So we have 10 sheets that contain tin. For each, the table shows the mean nearest-neighbour distance and energy above the bulk, calculated with SevenNet-l3i5+D3(BJ). The code was SevenNet.

| crystal | form | mean nearest-neighbour distance (Å) | energy above the bulk (J/m²) |
|---|---|---|---|
| SnS2 | 2 layers | 2.581 | 0.327 |
| HfSn2Se5S | single layer | 2.651 | 0.366 |
| MgSn5O6 | 2 layers | 2.151 | 0.449 |
| GeSnBi4Te8 | 2 layers | 3.028 | 0.485 |
| SnSe2 | 4 layers | 2.728 | 0.344 |
| Sn2SeS3 | single layer | 2.605 | 0.334 |
| PtSn2Se5S | 2 layers | 2.532 | 0.406 |
| SnSeS | single layer | 2.630 | 0.334 |
| ZrSn3S8 | single layer | 2.575 | 0.350 |
| PtSnSe2S2 | single layer | 2.487 | 0.477 |

What about the energy above the bulk and the mean nearest-neighbour distance? In this table I don't see a clear link between them. Mean energy above the bulk: 0.371 J/m² for the 7 crystals that contain sulfur, 0.426 J/m² for the others. For the energy above the bulk, the two ends are GeSnBi4Te8 at 0.485 J/m² and SnS2 at 0.327 J/m².